The formation energy, band gap and mean nearest-neighbour distance of some crystals of 5 elements

We calculated the formation energy, band gap and mean nearest-neighbour distance of 13 crystals of 5 elements with PBE. The calculations were run in Quantum ESPRESSO. The results are in the table. The column with the mean atomic mass needs no calculation. The formula is enough to find it.

```
crystal                 formation energy (eV/atom)  band gap (eV)  mean nearest-neighbour distance (Å)  mean atomic mass (u)
SrLiLaHf3O9 (P3m1)                           −3.25          3.572                               2.1117                  60.9
BaSrZrTiO6 (Pmmm)                            −3.18          2.276                               2.1833                  46.0
KLaHfTiO6 (F-43m)                            −3.09          2.397                               2.1517                  50.0
HfTiAlCuO6 (R3)                              −2.62          1.076                               1.9335                  41.3
SrCaTiFeO6 (F-43m)                           −2.53          0.000                               2.0506                  32.7
BaCaYAsO6 (F-43m)                            −2.49          3.505                               2.1129                  43.7
BaSrMnSnO6 (P3m1)                            −2.11          1.576                               2.1064                  49.5
Sr4Fe2NiPtO12 (I4/mmm)                       −1.72          0.000                               2.0751                  45.4
Cs2ZnCdBr3Cl3 (P3m1)                         −1.44          3.281                               2.8314                  79.0
AlGa2In3Cu6O12 (P-31m)                       −1.27          0.488                               1.9214                  45.2
MgPd2PtN3F3 (Pm)                             −0.46          0.000                               1.9312                  53.1
Al2Ga3InP3N3 (P31m)                          −0.40          0.000                               2.0977                  42.7
Si2GeSn2CN8 (Pm)                              0.02          1.048                               1.7232                  35.0
```

Crystals with a larger mean nearest-neighbour distance mostly have a larger band gap as well. This is a trend, not a strict rule. SrCaTiFeO6 and Si2GeSn2CN8 go against this trend. The mean nearest-neighbour distance of SrCaTiFeO6 is larger (2.0506 Å against 1.7232 Å). But its band gap is smaller (0.000 eV against 1.048 eV). Cs2ZnCdBr3Cl3 has the largest mean nearest-neighbour distance in the table, at 2.8314 Å. Si2GeSn2CN8 has the smallest mean nearest-neighbour distance, at 1.7232 Å. Compare SrLiLaHf3O9 and Sr4Fe2NiPtO12. Their mean nearest-neighbour distance is nearly equal, at 2.1117 Å and 2.0751 Å. Their band gap differs clearly, at 3.572 eV and 0.000 eV. Calculations of this kind do not tell us if each crystal can be made. Some of these crystals are only known on paper.